# Calculated maximum shift of a host atom, maximum gap near the Fermi level and defect formation energy for point defects in crystals that contain barium

The table lists 18 point defects in crystals that contain barium together with their maximum shift of a host atom, maximum gap near the Fermi level and defect formation energy, as calculated with r2SCAN in the unnamed code.

| crystal | crystal structure | defect | max. shift of a host atom (Å) | max. gap near the Fermi level (eV) | defect formation energy (eV) |
|---|---|---|---|---|---|
| Ba3CaCl4F4 | I4mm | Ba vacancy (site 1 of 2), cell of 23 atoms | 1.92 | 3.12 | 10.2 |
| Ba2LaTaO6 | R-3 | Ta interstitial, cell of 31 atoms | 1.64 | 2.17 | 6.0 |
| K2BaSi4 | Ima2 | K vacancy (10-fold site), cell of 27 atoms | 1.53 | 1.49 | 1.5 |
| BaO2 | Pnma | O vacancy (site 1 of 2), cell of 23 atoms | 1.12 | 3.85 | 0.7 |
| BaTe | CsCl type | Te interstitial, cell of 33 atoms | 0.80 | 0.76 | 4.8 |
| BaSrHf2O6 | Cmmm | O interstitial, cell of 31 atoms | 0.53 | 2.63 | 2.8 |
| Ba2MgP2 | Ibam | Mg vacancy, cell of 29 atoms | 0.52 | 1.13 | 3.0 |
| Ba2TiPbO6 | P4mm | O vacancy (6-fold site), cell of 39 atoms | 0.34 | 1.49 | 2.4 |
| Ba3In2SeO5 | P4/mmm | Ba vacancy (12-fold site), cell of 32 atoms | 0.34 | 1.74 | 8.1 |
| Ba3Nb2ZnO9 | P-3m1 | Nb vacancy, cell of 29 atoms | 0.33 | 1.60 | 16.8 |
| Ba2TaBiO6 | R-3 | Ta-on-Bi antisite, cell of 40 atoms | 0.32 | 2.05 | -1.9 |
| BaTiAg2S4 | I222 | Ba vacancy, cell of 31 atoms | 0.28 | 0.73 | 6.5 |
| Ba3SrMo4O16 | P1 | O vacancy (site 2 of 16), cell of 23 atoms | 0.25 | 2.72 | 5.3 |
| BaAg2O2 | I4_1/amd | Ag vacancy, cell of 29 atoms | 0.25 | 2.27 | 1.4 |
| BaAl2Se2S2 | Cccm | Se vacancy, cell of 41 atoms | 0.25 | 2.55 | 3.7 |
| BaSr2Ti3O9 | P-3m1 | O vacancy (site 1 of 2), cell of 29 atoms | 0.16 | 2.43 | 5.8 |
| Ba3MgTaNbO9 | P3m1 | Ba vacancy (site 3 of 3), cell of 29 atoms | 0.11 | 2.97 | 9.8 |
| Ba3Zr2O7 | I4/mmm | O vacancy (site 2 of 3), cell of 23 atoms | 0.04 | 2.83 | 6.8 |

The Ba vacancy in Ba3CaCl4F4 comes out on top for maximum shift of a host atom with 1.92 Å, while the O vacancy in Ba3Zr2O7 sits at the bottom with 0.04 Å. Knowing the maximum gap near the Fermi level of a crystal in this table tells us little about its maximum shift of a host atom.

For these defects, which are neutral, the energies assume atoms are exchanged with the pure elements.